**Films with (110) faces that contain hydrogen: electron affinity, ionisation energy and minimum direct gap**

The electron affinity, ionisation energy and minimum direct gap of 7 films with (110) faces that contain hydrogen are given in the table below. None of these values is measured: each was calculated with HSE06@PBE in GPAW. All structures had first been relaxed with PBEsol, and these relaxed structures were then used for the calculations.

| crystal | crystal structure | film | electron affinity (eV) | ionisation energy (eV) | minimum direct gap (eV) |
|---|---|---|---|---|---|
| Rb4HCl3(110) | P4/mmm | 6.5 Å | 0.803 | 4.7 | 3.98 |
| Na4H3F(110) | P4/mmm | 9.5 Å | 0.782 | 5.0 | 4.32 |
| RbH(110) | rock salt | 8.4 Å | 0.801 | 3.9 | 3.55 |
| Na2HF(110) | P4/mmm | 7.0 Å | 0.695 | 5.3 | 4.80 |
| Cs2PtH6(110) | Fm-3m | 12.5 Å | 1.170 | 5.9 | 4.79 |
| MgZnHF3(110) | Cmcm | 13.5 Å | 2.091 | 9.2 | 7.13 |
| Li3Al3H2F10(110) | – | 9 Å, H at the surface | 1.516 | 8.6 | 7.40 |

There is a general tendency for the ionisation energy to be higher where the minimum direct gap is larger. Na2HF(110) and Cs2PtH6(110) are a case where the tendency fails, since Na2HF(110) has the larger minimum direct gap (4.80 eV compared with 4.79 eV) but an ionisation energy that is lower (5.3 eV compared with 5.9 eV).